## Maximum zone-centre phonon frequency without LO shift, bulk modulus, longitudinal speed of sound and Poisson's ratio of crystals of three elements

PBEsol calculations in VASP 6.6.1 give the maximum zone-centre phonon frequency without LO shift, bulk modulus, longitudinal speed of sound and Poisson's ratio of the 8 crystals of three elements listed here.

```
crystal       structure  max. phonon at Γ, no LO shift (cm⁻¹)  bulk modulus (GPa)  longitudinal speed of sound (km/s)  Poisson's ratio
Rb2TiCl6          Fm-3m                                329.41                  14                                2.84             0.27
BaSrSi     half-Heusler                                167.64                  26                                3.40             0.29
LiMgSn     half-Heusler                                386.78                  37                                3.79             0.33
Mg6Te5Se             Cm                                279.21                  38                                3.82             0.36
Cu3Ag3Sn2         P-6m2                                192.60                 111                                4.03             0.36
AlGa4Sb5           Imm2                                315.29                  52                                4.20             0.25
CuInS2             P3m1                                356.28                  85                                4.51             0.41
RuWSi      half-Heusler                                318.94                 243                                5.76             0.34
```

The longitudinal speed of sound mostly rises with the bulk modulus: a higher bulk modulus tends to mean a higher longitudinal speed of sound. Cu3Ag3Sn2 and AlGa4Sb5 run against this: Cu3Ag3Sn2 has the higher bulk modulus (111 GPa against 52 GPa), yet its longitudinal speed of sound is lower (4.03 km/s against 4.20 km/s). The highest bulk modulus in the table belongs to RuWSi, 243 GPa, the lowest to Rb2TiCl6, 14 GPa.